Surface energy and work function of films with (100) faces that contain selenium

The table lists the surface energy and work function of 15 films with (100) faces that contain selenium, as calculated with PBE in Quantum ESPRESSO 7.5.

| crystal | crystal structure | film | surface energy (J/m²) | work function (eV) |
|---|---|---|---|---|
| Pt3Te2Se4(100) | C2/m | 10.1 Å | 0.61 | 5.278 |
| Bi2SeO2(100) | I4/mmm | 5.9 Å | 0.69 | 4.251 |
| HfSiSe(100) | P4/nmm | 5.3 Å | 1.80 | 4.657 |
| CuSeS(100) | Pca2_1 | 6.0 Å | 0.18 | 5.283 |
| SrCo2SeC(100) | I4mm | 5.4 Å | 0.92 | 3.449 |
| SnPb4Se5(100) | I4/mmm | 6.6 Å | 0.46 | 3.963 |
| Co2SeC(100) | Pmn2_1 | 4.2 Å | 1.13 | 4.960 |
| Sn4PbSe5(100) | I4/mmm | 6.5 Å | 0.44 | 4.288 |
| Nb2GeSe(100) | Imm2 | 6.9 Å | 1.76 | 4.349 |
| RuSe2(100) | Pnnm | 7.4 Å | 1.49 | 4.836 |
| TaNbSe8(100) | P422 | 18.0 Å | 0.05 | 5.253 |
| LaSbSe2O(100) | P4/nmm | 6.1 Å | 0.65 | 3.990 |
| PdSe2(100) | Pbca | 15.8 Å | 0.24 | 4.910 |
| CuBiSeO(100) | P4/nmm | 5.9 Å | 0.45 | 3.970 |
| RuTeSe(100) | Pmn2_1 | 7.9 Å | 1.03 | 4.807 |

Among the listed crystals, the work function is largest for CuSeS(100), at 5.283 eV, and smallest for SrCo2SeC(100), at 3.449 eV. The surface energy cannot be told from the work function here, since no clear relation between the two is found.